# Effective electron mass, mean nearest-neighbour distance and layer spacing of sheets that contain antimony

The table below lists the effective electron mass, mean nearest-neighbour distance and layer spacing of 6 sheets that contain antimony, calculated with PBE+D3(BJ) in Quantum ESPRESSO.

```
crystal        form  electron mass (mₑ)  mean nearest-neighbour distance (Å)  layer spacing (Å)
BiSbTe3    2 layers                 0.1                               3.0568            10.0920
Sb2S3      3 layers                 0.2                               2.7078             9.0797
BiSbTe2S   2 layers                 0.1                               2.9630             9.7532
BiSbS3     2 layers                 0.2                               2.6684             9.1530
Sb2TeSeS   2 layers                 0.1                               2.8255             9.4496
BiSbTe2Se  2 layers                 0.1                               3.0124             9.8837
```

On the whole, crystals with a larger mean nearest-neighbour distance also tend to have a larger layer spacing, although the trend is not without exceptions. The tendency does not hold for Sb2S3 and BiSbS3. With a larger mean nearest-neighbour distance (2.7078 Å against 2.6684 Å), Sb2S3 still has a smaller layer spacing (9.0797 Å against 9.1530 Å). The layer spacing ranges from 9.0797 Å for Sb2S3 up to 10.0920 Å for BiSbTe3.